# Crystals of three elements: volume per atom and density

The table lists the volume per atom and density of 12 crystals of three elements. The values were calculated with PBE in VASP. The mean atomic mass was not computed in the calculations. It is derived from the formula.

```json
[
  {"crystal": "TlPdIr (P-62m)", "volume per atom (Å³)": 18.59, "density (g/cm³)": 14.97, "mean atomic mass (u)": 167.67},
  {"crystal": "Mg3ZnS4 (P4/mmm)", "volume per atom (Å³)": 17.54, "density (g/cm³)": 3.15, "mean atomic mass (u)": 33.32},
  {"crystal": "La2Y2O (P4/mmm)", "volume per atom (Å³)": 26.22, "density (g/cm³)": 5.97, "mean atomic mass (u)": 94.33},
  {"crystal": "Na2GaCl3 (Immm)", "volume per atom (Å³)": 25.05, "density (g/cm³)": 2.45, "mean atomic mass (u)": 37.01},
  {"crystal": "Li2ZnO2 (Pn-3m)", "volume per atom (Å³)": 10.35, "density (g/cm³)": 3.57, "mean atomic mass (u)": 22.25},
  {"crystal": "Sc2GaP3 (P4/mmm)", "volume per atom (Å³)": 21.14, "density (g/cm³)": 3.31, "mean atomic mass (u)": 42.09},
  {"crystal": "Li3TiO3 (Pm-3m)", "volume per atom (Å³)": 9.53, "density (g/cm³)": 2.90, "mean atomic mass (u)": 16.67},
  {"crystal": "Sn2TeS3 (P4/mmm)", "volume per atom (Å³)": 21.91, "density (g/cm³)": 5.83, "mean atomic mass (u)": 76.87},
  {"crystal": "K3Ta2H9 (P4/mmm)", "volume per atom (Å³)": 14.17, "density (g/cm³)": 4.09, "mean atomic mass (u)": 34.88},
  {"crystal": "CdP2C (P-4m2)", "volume per atom (Å³)": 16.49, "density (g/cm³)": 4.69, "mean atomic mass (u)": 46.59},
  {"crystal": "K3CO (Pm-3m)", "volume per atom (Å³)": 28.63, "density (g/cm³)": 1.69, "mean atomic mass (u)": 29.06},
  {"crystal": "CsHoCu (P4/mmm)", "volume per atom (Å³)": 37.30, "density (g/cm³)": 5.36, "mean atomic mass (u)": 120.46}
]
```

TlPdIr has the highest density in the table (14.97 g/cm³). The lowest belongs to K3CO (1.69 g/cm³). The mean atomic mass and the density tend to rise together. A higher mean atomic mass usually goes with a higher density. Na2GaCl3 and Li2ZnO2 are an exception. Na2GaCl3 has the higher mean atomic mass (37.01 u against 22.25 u). Yet its density is lower, at 2.45 g/cm³ against 3.57 g/cm³. Density equals mean atomic mass divided by volume per atom. The mean atomic mass of Na2GaCl3 is larger than that of Li2ZnO2. Its volume per atom is also larger, 25.05 Å³ against 10.35 Å³. The volume wins, and Na2GaCl3 is the less dense crystal.

With PBE, volumes are usually a little too large. As a result, densities are a little too low.